## Sheets that contain boron, mean nearest-neighbour distance and in-plane Young's modulus

7 sheets that contain boron, mean nearest-neighbour distance and in-plane Young's modulus. All values calculated with PBE in VASP.

```
crystal  mean nearest-neighbour distance (Å)  in-plane Young's modulus (N/m)
AlB2N3                                 1.521                             186
B2PN                                   1.564                             176
Al3BN4                                 1.624                             136
B4P3N                                  1.650                             152
BP                                     1.855                             136
BAs                                    1.958                             116
BSb                                    2.158                              87
```

Mean nearest-neighbour distance and in-plane Young's modulus tend to move in opposite directions: where mean nearest-neighbour distance is larger, in-plane Young's modulus is mostly lower. Compare B4P3N and Al3BN4: mean nearest-neighbour distance 1.650 Å against 1.624 Å, in-plane Young's modulus 152 N/m against 136 N/m. Here the larger mean nearest-neighbour distance comes with an in-plane Young's modulus that is higher. BSb has the largest mean nearest-neighbour distance in the table (2.158 Å), AlB2N3 the smallest (1.521 Å).